### Exercise on films with (010) faces: density of states near the Fermi level, mean nearest-neighbour distance and surface energy

For this exercise we calculated the density of states near the Fermi level, mean nearest-neighbour distance and surface energy of 15 films with (010) faces with PBE, using VASP 6.6.1, and collected the results in the table.

```
crystal        crystal structure    film  DOS within 0.2 eV of the Fermi level (states/eV per atom)  mean nearest-neighbour distance (Å)  surface energy (J/m²)
SiC(010)                      Cm   8.4 Å                                                      0.220                               1.7201                   1.19
TaW2CN2(010)                Amm2  17.6 Å                                                      0.318                               2.1690                   2.38
Hf2TiN3(010)                Immm   6.7 Å                                                      0.359                               2.1600                   1.40
NiPtGe2(010)              P2_1/m   7.3 Å                                                      0.524                               2.3966                   1.23
CoAgSi2(010)              Pmn2_1  13.0 Å                                                      0.608                               2.3590                   0.98
CoNiSiGe(010)             P2_1/m   4.9 Å                                                      0.621                               2.2563                   1.69
PtRhO4(010)                 Cmmm   9.7 Å                                                      0.622                               1.9793                   0.86
Nb2CS(010)                  Imm2   7.9 Å                                                      0.670                               2.2624                   2.26
TaW(010)                    Cmmm  13.8 Å                                                      0.863                               2.7652                   2.73
NbPt2(010)                  Immm   9.9 Å                                                      0.895                               2.7659                   2.66
TiAlAs(010)                 Fdd2   6.7 Å                                                      0.903                               2.6173                   1.50
CrSb2(010)                  Pnnm   3.4 Å                                                      1.019                               2.8239                   0.67
FeCo2Pt3(010)               C2/m   3.8 Å                                                      1.170                               2.5092                   2.06
ZrTaMo(010)                 Cmmm   6.9 Å                                                      1.518                               2.7058                   1.82
CaLa5(010)                  C2/m   7.5 Å                                                      1.871                               3.5734                   0.78
```

No crystal in the table exceeds CaLa5(010) in mean nearest-neighbour distance (3.5734 Å), and none falls below SiC(010) (1.7201 Å). Crystals with a higher density of states near the Fermi level mostly have a larger mean nearest-neighbour distance as well, although this is a tendency rather than a strict rule. A counterexample is found in PtRhO4(010) and NiPtGe2(010): 0.622 states/eV per atom against 0.524 states/eV per atom in density of states near the Fermi level, so PtRhO4(010) has the higher density of states near the Fermi level, but 1.9793 Å against 2.3966 Å in mean nearest-neighbour distance, so its mean nearest-neighbour distance is smaller.